Here we give the minimum direct gaps for 11 crystals of three elements. These are calculated values, obtained with revPBE+D3(BJ) in Quantum ESPRESSO. The structures were not relaxed with the method used for these calculations. They come from an earlier relaxation with PBE+D3(BJ). Keep in mind that the mean atomic mass is taken from the formula and is not an output of the calculations.

```
crystal   structure  minimum direct gap (eV)  mean atomic mass (u)
SrH4O3       Pmc2_1                    4.768                 17.46
Sn3Se5S          R3                    0.838                 87.01
Al4Se3S        P3m1                    2.280                 47.11
HgPbTe2         R3m                    0.727                165.75
In4Se3S        P3m1                    0.455                 91.03
Bi3SbTe6        R3m                    0.190                151.43
MgGeO2         P4mm                    2.116                 32.23
InSbSe3         R3m                    0.520                 94.70
SnSeS        P2_1/m                    0.934                 76.58
InSbS3          R3m                    0.855                 66.55
SnSeS            P1                    1.008                 76.58
```

Bi3SbTe6 and SrH4O3 mark the lower and upper limits of the minimum direct gap, with 0.190 eV and 4.768 eV respectively. On the whole, the larger the minimum direct gap, the lower the mean atomic mass. The rule does not hold for every pair. Although HgPbTe2 has the larger minimum direct gap (0.727 eV, compared with 0.455 eV for In4Se3S), its mean atomic mass of 165.75 u is higher than the 91.03 u of In4Se3S.